**Data brief: minimum optical phonon frequency, minimum direct gap, effective hole mass and maximum zone-centre phonon frequency without LO shift of crystals of space group I-42m**

The table lists minimum optical phonon frequency, minimum direct gap, effective hole mass and maximum zone-centre phonon frequency without LO shift for 10 crystals of space group I-42m. All values were calculated with PBEsol in VASP.

```
crystal     min. optical phonon at Γ (cm⁻¹)  minimum direct gap (eV)  hole mass (mₑ)  max. phonon at Γ, no LO shift (cm⁻¹)
Cs2HgSnTe4                            26.61                      1.1             0.5                                 184.0
AlCd2AgTe4                            32.89                      0.9             0.2                                 297.2
Li2CdSnS4                             70.44                      1.9             0.6                                 386.7
TiAg4S4                               16.63                      1.7             1.2                                 388.1
LiGa2AgS4                             60.01                      1.5             0.8                                 408.6
Ga3AlN4                              201.63                      2.3             0.5                                 701.1
CaLi2GeO4                            182.70                      4.4             2.3                                 702.3
YScAl2O6                            -236.32                      3.0             1.0                                 820.7
CaLi2SiO4                            189.17                      5.8             2.2                                 869.4
Zn2AgBO4                              75.55                      1.2             1.4                                 872.1
```

CaLi2GeO4 has the largest effective hole mass in the table: 2.3 mₑ. AlCd2AgTe4 has the smallest: 0.2 mₑ. The maximum zone-centre phonon frequency without LO shift and the effective hole mass tend to rise together. Crystals with a higher maximum zone-centre phonon frequency without LO shift mostly have a larger effective hole mass. Not every pair fits. For Ga3AlN4, the maximum zone-centre phonon frequency without LO shift is 701.1 cm⁻¹, higher than the 388.1 cm⁻¹ of TiAg4S4. Its effective hole mass of 0.5 mₑ is smaller than the 1.2 mₑ of TiAg4S4. Split the table by whether the crystals contain oxygen. The 4 that do average 1.7 mₑ in effective hole mass. The rest average 0.6 mₑ. By maximum zone-centre phonon frequency without LO shift, Ga3AlN4 and CaLi2GeO4 are almost equal, at 701.1 cm⁻¹ and 702.3 cm⁻¹. By effective hole mass, they are not, at 0.5 mₑ and 2.3 mₑ. The table lists imaginary frequencies as negative values. Any imaginary frequency means this form of the structure is not stable.